The table lists the minimum direct gap and layer spacing of 7 sheets that contain sulfur, all calculated with r2SCAN+rVV10 in VASP 6.6.1.

| crystal | form | minimum direct gap (eV) | layer spacing (Å) |
|---|---|---|---|
| CoPS3 | 2 layers | 0.46 | 6.037 |
| TiSn2Se2S4 | 2 layers | 0.76 | 6.046 |
| PtSeS | turned 180°, Se over Se | 1.38 | 5.459 |
| PdS2 | 2 layers | 1.47 | 3.760 |
| ZrSeS | parallel, S over Zr | 1.48 | 6.196 |
| GeS | 2 layers | 1.61 | 5.268 |
| WS2 | parallel, S over S | 1.96 | 6.853 |

Sorting the crystals by layer spacing leaves their minimum direct gap without any recognisable pattern. The layer spacing ranges from 3.760 Å for PdS2 up to 6.853 Å for WS2.